**Results for films with (010) faces: mean nearest-neighbour distance, work function and density of states near the Fermi level**

The mean nearest-neighbour distance, work function and density of states near the Fermi level in the following table are calculated values. They were obtained with PBEsol in VASP for 19 films with (010) faces.

\begin{tabular}{lrrrrr}
\hline
crystal & crystal structure & film & mean nearest-neighbour distance (Å) & work function (eV) & DOS within 0.2 eV of the Fermi level (states/eV per atom) \\
\hline
Ta2Nb2CN3(010) & C2/m & 7.5 Å & 2.089 & 4.2 & 0.6 \\
W6C5(010) & C2/m & 4.6 Å & 2.122 & 4.9 & 0.7 \\
Ca2AgGe(010) & Amm2 & 5.8 Å & 2.853 & 3.1 & 0.7 \\
TcO2(010) & P2\_1/c & 9.5 Å & 1.915 & 5.6 & 0.5 \\
AgW3(010) & Immm & 8.8 Å & 2.650 & 5.0 & 0.8 \\
ZrHf3CN(010) & Amm2 & 3.8 Å & 2.198 & 3.7 & 1.0 \\
Ba2Si3Ge(010) & Imm2 & 7.1 Å & 2.667 & 3.2 & 0.5 \\
TiPdSi2(010) & Pmc2\_1 & 14.3 Å & 2.427 & 4.7 & 0.6 \\
In2SbAs(010) & Cm & 11.4 Å & 2.787 & 4.4 & 0.4 \\
InAgBi(010) & Imm2 & 10.6 Å & 2.999 & 4.2 & 0.6 \\
Ti2CoPtSi2(010) & P2\_1/m & 5.6 Å & 2.387 & 4.6 & 1.0 \\
Cu2Pt(010) & P2\_1/m & 5.4 Å & 2.492 & 4.9 & 0.5 \\
Ca2CuO3(010) & Immm & 3.8 Å & 2.013 & 4.1 & 0.6 \\
NiAs2(010) & Pnnm & 14.4 Å & 2.312 & 4.9 & 0.4 \\
Pt2Mo(010) & Immm & 5.9 Å & 2.711 & 4.9 & 1.4 \\
NbW(010) & Cmmm & 4.5 Å & 2.652 & 4.6 & 1.2 \\
Ni2SiGe(010) & P2\_1/m & 5.0 Å & 2.260 & 4.6 & 0.5 \\
PdSi(010) & Pnma & 6.8 Å & 2.372 & 4.6 & 0.3 \\
WMo3Si8(010) & Immm & 11.7 Å & 2.542 & 4.5 & 0.4 \\
\hline
\end{tabular}

The mean nearest-neighbour distance does not follow the work function in any clear way here. Of all crystals in the table, InAgBi(010) has the largest mean nearest-neighbour distance (2.999 Å), and TcO2(010) has the smallest mean nearest-neighbour distance (1.915 Å).